# Point defects in crystals that contain barium: gap between filled and empty levels, maximum atomic spin moment and defect formation energy

Below are the gap between filled and empty levels, maximum atomic spin moment and defect formation energy of 8 point defects in crystals that contain barium, all computed with PBEsol using VASP 6.6.1.

\begin{tabular}{lrrrrr}
\hline
crystal & crystal structure & defect & gap between filled and empty levels (eV) & max. spin moment of an atom (μB) & defect formation energy (eV) \\
\hline
BaInBO3F2 & P-62c & In vacancy, cell of 47 atoms & 0.042 & 0.501 & 8.4 \\
BaSr2Hf3O9 & P4/mmm & Hf vacancy (site 1 of 2), cell of 29 atoms & 0.000 & 0.465 & 17.2 \\
BaTiO3 & P4mm & H interstitial, cell of 41 atoms & 0.083 & 0.290 & 3.3 \\
Ba3CdF8 & Pm & Ba vacancy (site 1 of 3), cell of 23 atoms & 0.000 & 0.362 & 12.5 \\
Ba3Zr2O7 & I4/mmm & Ba vacancy (9-fold site), cell of 23 atoms & 0.000 & 0.265 & 8.6 \\
Ba2SO & R-3m & Ba vacancy, cell of 27 atoms & 0.000 & 0.183 & 6.3 \\
BaLi2Ta2O7 & I4/mmm & Li vacancy, cell of 23 atoms & 0.000 & 0.129 & 5.0 \\
Ba2SbI & P3m1 & I vacancy, cell of 35 atoms & 0.205 & 0.024 & 3.7 \\
\hline
\end{tabular}

- At 17.2 eV, the defect formation energy of the Hf vacancy in BaSr2Hf3O9 is the highest in the table. At 3.3 eV, that of the H interstitial in BaTiO3 is the lowest.
- Crystals with a larger gap between filled and empty levels mostly have a lower defect formation energy.
- Not all crystals follow this. The In vacancy in BaInBO3F2 has a larger gap between filled and empty levels than the Li vacancy in BaLi2Ta2O7 (0.042 eV against 0.000 eV) but a higher defect formation energy (8.4 eV against 5.0 eV).

The defects are neutral, and their energies are for atoms exchanged with the pure elements.